**Results for crystals that contain germanium: volume per atom, band gap and density**

The volume per atom, band gap and density of 9 crystals that contain germanium were computed at the LAK level with VASP. The table below gives the results. The mean atomic masses were derived from the formulas alone.

\begin{tabular}{lrrrr}
\hline
crystal & mean atomic mass (u) & volume per atom (Å³) & band gap (eV) & density (g/cm³) \\
\hline
TiPtSiGe (Pmc2\_1) & 85.9 & 16.48 & 0.0 & 8.66 \\
WMoSi2Ge2 (Cmmm) & 80.2 & 14.47 & 0.0 & 9.21 \\
TiTaV2Ge2 (P4mm) & 79.3 & 15.59 & 0.0 & 8.45 \\
CoGe (P2\_13) & 65.8 & 12.45 & 0.0 & 8.77 \\
SiGe2 (I4\_1/amd) & 57.8 & 22.80 & 1.0 & 4.21 \\
GeSnO3 (cubic perovskite) & 47.9 & 13.31 & 2.1 & 5.97 \\
Si5Ge3 (Amm2) & 44.8 & 21.68 & 1.1 & 3.43 \\
GeSnO4 (Pnc2) & 42.6 & 10.70 & 2.2 & 6.60 \\
SiGeO4 (P2\_1) & 27.5 & 15.25 & 5.0 & 2.99 \\
\hline
\end{tabular}

The mean band gap was 3.1 eV for the 3 crystals that contain oxygen and 0.4 eV for all other entries. Crystals with a higher mean atomic mass mostly had a smaller band gap. GeSnO3 and Si5Ge3 went against this tendency. GeSnO3 had the higher mean atomic mass (47.9 u against 44.8 u), yet its band gap (2.1 eV) was larger than that of Si5Ge3 (1.1 eV).